**Crystals of space group P2: calculated mean nearest-neighbour distance, Poisson's ratio, Debye temperature and Young's modulus**

The table below lists the mean nearest-neighbour distance, Poisson's ratio, Debye temperature and Young's modulus of 9 crystals of space group P2, all of which were calculated with SevenNet-0+D3(BJ) in SevenNet.

\begin{tabular}{lrrrr}
\hline
crystal & mean nearest-neighbour distance (Å) & Poisson's ratio & elastic Debye temperature (K) & Young's modulus (GPa) \\
\hline
SnSiO4 & 1.7197 & 0.266 & 249 & 34.1 \\
TiSi3Sn2O12 & 1.6972 & 0.222 & 285 & 38.2 \\
TiSiO4 & 1.6809 & 0.082 & 354 & 39.7 \\
YScTa2O8 & 1.9756 & 0.328 & 393 & 137.6 \\
YScTaNbO8 & 1.9765 & 0.332 & 401 & 123.2 \\
Y2TaNbO8 & 1.9867 & 0.307 & 450 & 165.3 \\
TaNbGa2O8 & 1.9367 & 0.328 & 492 & 195.4 \\
SiSn3O8 & 1.9102 & 0.313 & 548 & 226.8 \\
Si3SnO8 & 1.7867 & 0.270 & 792 & 322.3 \\
\hline
\end{tabular}

The calculated Poisson's ratio reaches its largest value for YScTaNbO8, namely 0.332, and its smallest for TiSiO4, namely 0.082. As a rule, though not without exceptions, the crystals with a higher Poisson's ratio are also those with a larger mean nearest-neighbour distance. An exception to the trend appears when TaNbGa2O8 is compared with Y2TaNbO8. The Poisson's ratio of TaNbGa2O8, 0.328, is higher than that of Y2TaNbO8, 0.307, and still its mean nearest-neighbour distance is smaller, 1.9367 Å against 1.9867 Å. Splitting the table into the 4 crystals that contain tantalum and the rest, we obtain mean Poisson's ratio values of 0.324 and 0.231, respectively.